## Calculated maximum atomic spin moment and lattice parameter a of crystals with the spinel structure

For 6 crystals with the spinel structure, the maximum atomic spin moment and lattice parameter a were calculated with PBEsol in the unnamed plane-wave code. The results follow. Mean atomic masses are taken from the formulas, not from the calculations.

| crystal | max. spin moment of an atom (μB) | a (Å) | mean atomic mass (u) |
|---|---|---|---|
| Cr2CoO4 | 2.290 | 8.23 | 32 |
| Al2CoO4 | 2.305 | 8.08 | 25 |
| Cr2CdS4 | 2.658 | 10.15 | 49 |
| Cr2CdSe4 | 2.795 | 10.68 | 76 |
| Cr2CdTe4 | 2.938 | 11.48 | 104 |
| MgFe2O4 | 3.486 | 8.40 | 29 |

The lattice parameter a and the mean atomic mass broadly increase together across the table. Compare MgFe2O4 and Cr2CoO4. The lattice parameter a is larger for MgFe2O4 (8.40 Å) than for Cr2CoO4 (8.23 Å), while the mean atomic mass is lower for MgFe2O4 (29 u) than for Cr2CoO4 (32 u). At the two ends of the range in lattice parameter a stand Cr2CdTe4, with 11.48 Å, and Al2CoO4, with 8.08 Å.